Films that contain hafnium: calculated work function and mean nearest-neighbour distance

We calculated the work function and mean nearest-neighbour distance of 7 films that contain hafnium with PBEsol as implemented in Quantum ESPRESSO, and the table that follows reports the values obtained.

| crystal | crystal structure | film | work function (eV) | mean nearest-neighbour distance (Å) |
|---|---|---|---|---|
| ZrHfO4(100) | Cmmm | 3.4 Å | 5.85 | 2.04 |
| HfSn(001) | P2_13 | 8.4 Å | 3.96 | 2.90 |
| HfTiNbC3(110) | I4mm | 6.7 Å | 3.83 | 2.15 |
| HfWO4(010) | Cmmm | 6.9 Å | 3.80 | 1.97 |
| Hf2TiN3(001) | Immm | 4.7 Å | 3.69 | 2.14 |
| HfTiC(010) | Cmmm | 7.6 Å | 3.49 | 2.15 |
| HfTiN2(010) | C2/m | 13.9 Å | 3.16 | 2.10 |

Comparing the work function with the mean nearest-neighbour distance, we find no consistent pattern in these data. The work function of ZrHfO4(100), 5.85 eV, is the largest in the set, whereas that of HfTiN2(010), 3.16 eV, is the smallest.